For 21 crystals of two elements, the density, formation energy and mean nearest-neighbour distance were calculated with SevenNet-l3i5, using SevenNet. The results are given in the following table. The mean atomic mass required no calculation of the crystal and was obtained from the formula alone.

| crystal | density (g/cm³) | formation energy (eV/atom) | mean nearest-neighbour distance (Å) | mean atomic mass (u) |
|---|---|---|---|---|
| SiGe3 (C2/m) | 4.462 | 0.01 | 2.43 | 61 |
| Zn3Bi2 (Pn-3m) | 7.059 | 0.19 | 2.86 | 123 |
| Al2Cu3 (R-3m) | 6.070 | -0.02 | 2.55 | 49 |
| Ga3Ni2 (P-3m1) | 7.691 | -0.42 | 2.45 | 65 |
| Ti3Bi (P6_3/mmc) | 7.784 | -0.13 | 2.89 | 88 |
| ZrSe2 (Pca2_1) | 5.848 | -1.19 | 2.69 | 83 |
| Fe4B3 (C2/c) | 7.062 | -0.37 | 1.96 | 37 |
| Ta2O5 (Pbam) | 5.782 | -2.77 | 1.87 | 63 |
| VPt2 (Immm) | 16.544 | -0.56 | 2.71 | 147 |
| FeW3 (Fm-3m) | 16.506 | 0.16 | 2.71 | 152 |
| InP (NiAs type) | 5.572 | 0.05 | 2.79 | 73 |
| HfO2 (Pca2_1) | 10.335 | -3.53 | 2.07 | 70 |
| AuPd (Imm2) | 15.062 | -0.09 | 2.83 | 152 |
| PtGe2 (Pnnm) | 10.322 | -0.35 | 2.53 | 113 |
| GeTe (R3m) | 5.848 | -0.10 | 2.84 | 100 |
| VNi2 (Immm) | 8.162 | -0.26 | 2.52 | 56 |
| WMo2 (C2/m) | 12.957 | -0.04 | 2.74 | 125 |
| LiZn13 (Fm-3c) | 6.226 | -0.03 | 2.62 | 61 |
| Ag2O3 (Fdd2) | 6.572 | 0.07 | 2.03 | 53 |
| CoB (Cmcm) | 7.471 | -0.41 | 1.97 | 35 |
| Ag2Se (antifluorite) | 7.235 | -0.05 | 2.80 | 98 |

The mean nearest-neighbour distance was largest for Ti3Bi, at 2.89 Å, and smallest for Ta2O5, at 1.87 Å. Crystals with a larger mean nearest-neighbour distance generally also had a higher mean atomic mass. An exception to this tendency was Ti3Bi: its mean nearest-neighbour distance was larger than that of FeW3 (2.89 Å against 2.71 Å), yet its mean atomic mass was lower (88 u against 152 u). The crystals Al2Cu3 and PtGe2 had nearly the same mean nearest-neighbour distance (2.55 Å and 2.53 Å) but clearly different values of mean atomic mass (49 u and 113 u).